We calculated band gap and effective hole mass for 8 crystals that contain tellurium. The method was rVV10. The program was VASP. The results are listed below. The mean atomic mass follows directly from the formula of each crystal.

```
crystal      structure  band gap (eV)  hole mass (mₑ)  mean atomic mass (u)
TeH4CN2           Pnma           2.32            1.64                  21.5
TeH27C17           P-1           1.70            1.68                   8.0
MoTeS               Cm           0.74            1.25                  85.2
Ge4Sn4TeSe7         Pm           0.67            0.46                  90.4
Ge4SnTe4S          R3m           0.63            0.29                  95.2
WMoTeS3         P2_1/m           0.52            0.97                  83.9
Sc4GeTe7         P-3m1           0.52            0.45                  95.5
ScGe2SbTe5        P3m1           0.42            0.17                 105.6
```

The band gap ranges from 0.42 eV for ScGe2SbTe5 to 2.32 eV for TeH4CN2. The effective hole masses mostly follow the band gaps. A crystal with a larger band gap usually has a larger effective hole mass. Compare Ge4SnTe4S with WMoTeS3. The band gap of Ge4SnTe4S, 0.63 eV, is larger than the 0.52 eV of WMoTeS3. The effective hole mass of Ge4SnTe4S, 0.29 mₑ, is smaller than the 0.97 mₑ of WMoTeS3. This goes against the tendency. The mean band gap is 0.56 eV for the 4 crystals that contain germanium. For the remaining crystals it is 1.32 eV.